Calculations with SevenNet-0 in SevenNet 0.13.0 gave the Young's modulus and transverse speed of sound of 15 crystals that contain oxygen, which are collected in this table.

```
crystal,Young's modulus (GPa),transverse speed of sound (km/s)
LaLu2AlO6 (R3),159.8,2.81
MoSnPbO6 (P312),75.4,2.11
Na2TaNbO6 (R3),133.7,3.04
LaLuY2O6 (P3m1),76.6,1.99
La2TaSbO8 (Cm),155.0,2.94
Ba2LaAsO6 (Fm-3m),150.5,3.01
MgZnCd3O5 (Cm),72.6,2.16
Ba2TaSnO6 (Fm-3m),141.0,2.76
Al3In5O12 (P1),177.0,3.24
K2TiWO6 (P4/mmm),253.4,4.39
YScTaNbO8 (P2),129.5,2.87
Ca6GeSnO2 (P4/mmm),78.5,2.97
BaSrZr2O6 (Fm-3m),220.6,3.97
Mg2SiGeO6 (Cm),161.4,4.16
VGaO3 (R-3),128.6,2.93
```

In most cases, a higher transverse speed of sound went with a higher Young's modulus. Na2TaNbO6 and LaLu2AlO6 went against this. With a transverse speed of sound of 3.04 km/s, Na2TaNbO6 exceeded LaLu2AlO6, at 2.81 km/s, yet the Young's modulus of Na2TaNbO6 was 133.7 GPa and thus lower than the 159.8 GPa of LaLu2AlO6. Similar transverse speeds of sound did not mean similar Young's moduli. La2TaSbO8 and Ca6GeSnO2 had transverse speeds of sound of 2.94 km/s and 2.97 km/s but Young's moduli of 155.0 GPa and 78.5 GPa.